Effective hole masses of crystals that contain magnesium from calculation

The following table gives effective hole masses for 10 crystals that contain magnesium. The values were obtained with TASK, as implemented in GPAW 26.7.0. Before these calculations, all structures had been relaxed with PBEsol. The column with the mean atomic mass follows from the formula alone.

```
crystal      structure  mean atomic mass (u)  hole mass (mₑ)
MgHg2Te2S         Imm2                 118.8           0.238
MgZnCdTe3         P3m1                  97.5           0.358
MgZnCd2Te4          Cm                 103.1           0.364
Mg2HgTe2Se       I-4m2                  97.2           0.421
MgZnSe2            R3m                  61.9           0.460
Mg3ZnTe4            Cm                  81.1           0.513
MgS          rock salt                  28.2           0.578
Mg2Cd2TeSe3       P3m1                  79.7           0.580
Mg2HfSiAs4         I-4                  69.4           1.355
MgHfZnSnO6          R3                  48.3           2.405
```

In general, the effective hole mass is smaller where the mean atomic mass is higher. The tendency fails for Mg2Cd2TeSe3 and MgZnSe2. Although Mg2Cd2TeSe3 has the higher mean atomic mass, 79.7 u against 61.9 u, its effective hole mass of 0.580 mₑ is larger than the 0.460 mₑ of MgZnSe2. The effective hole mass ranges from 0.238 mₑ for MgHg2Te2S to 2.405 mₑ for MgHfZnSnO6. A mean effective hole mass of 0.412 mₑ is found for the 6 crystals that contain tellurium, against 1.200 mₑ for the remaining ones.